Table of density of states near the Fermi level and work function: films that contain phosphorus

Below are 8 films that contain phosphorus. Their density of states near the Fermi level and work function come from PW91 calculations run in VASP. These values rest on structures relaxed earlier with PBE.

| crystal | crystal structure | film | DOS within 0.2 eV of the Fermi level (states/eV per atom) | work function (eV) |
|---|---|---|---|---|
| Ru2SbP(010) | Pmn2_1 | 19.4 Å | 0.705 | 4.41 |
| TaNbAsP(010) | Imm2 | 5.2 Å | 0.984 | 4.50 |
| MoP(11-20) | WC type | 9.7 Å | 0.905 | 4.62 |
| W3P2N(100) | – | 9 Å, N at the surface | 0.585 | 4.77 |
| W3SbP2(100) | – | 9 Å, Sb at the surface | 0.631 | 4.78 |
| WP2(010) | Cmc2_1 | 11.2 Å | 0.372 | 4.94 |
| WP(100) | – | 9 Å, P at the surface | 0.569 | 4.99 |
| W3P2C(100) | – | 9 Å, C at the surface | 0.618 | 5.04 |

Crystals with a higher density of states near the Fermi level mostly have a smaller work function, though not in every case. One case against the tendency: W3P2C(100) has a density of states near the Fermi level of 0.618 states/eV per atom and WP2(010) one of 0.372 states/eV per atom, but the work function of W3P2C(100) (5.04 eV) is larger than that of WP2(010) (4.94 eV). Of the crystals in the table, W3P2C(100) has the largest work function, 5.04 eV, and Ru2SbP(010) the smallest, 4.41 eV.